# Bismuth-doped crystals: change in volume per atom and distance to the site's neighbours

For 10 bismuth-doped crystals we computed the change in volume per atom and distance to the site's neighbours at the PBE level in VASP 6.6.1. The results are given in the following table.

| crystal | crystal structure | defect | change in volume (%) | mean distance to neighbours (Å) |
|---|---|---|---|---|
| Cd3TeSe2 | P3m1 | Bi-doped, cell of 24 atoms | 0.5 | 2.8790 |
| PbTiO3 | P4mm | Bi-doped, cell of 30 atoms | -0.9 | 2.2903 |
| NiO | rock salt | Bi-doped, cell of 32 atoms | 6.2 | 2.3174 |
| SiC | I-4m2 | Bi-doped, +0.5% biaxial strain in the (001) plane, cell of 32 atoms | 2.3 | 2.1719 |
| KNiF3 | cubic perovskite | Bi-doped, cell of 30 atoms | 9.2 | 2.2731 |
| Cd3Hg2Te5 | R3m | Bi-doped, cell of 30 atoms | 2.4 | 3.0745 |
| CaSi2 | CdI2 type | Bi-doped, cell of 27 atoms | 3.7 | 2.7071 |
| HfSn3O8 | Cmmm | Bi-doped, cell of 24 atoms | 3.1 | 2.2299 |
| InAs | Imm2 | Bi-doped, +3% biaxial strain in the (110) plane, cell of 32 atoms | 1.0 | 2.9087 |
| HfTiCN | P4/mmm | Bi-doped, cell of 32 atoms | 3.9 | 2.3961 |

In this table there is no clear relation between the distance to the site's neighbours and the change in volume per atom. Looking at the distance to the site's neighbours, Bi-doped Cd3Hg2Te5 comes out on top with 3.0745 Å, and Bi-doped SiC comes last with 2.1719 Å. For Bi-doped PbTiO3 the distance to the site's neighbours is 2.2903 Å and for Bi-doped NiO it is 2.3174 Å, which is nearly the same. The changes in volume per atom differ clearly, though, at -0.9 % and 6.2 %.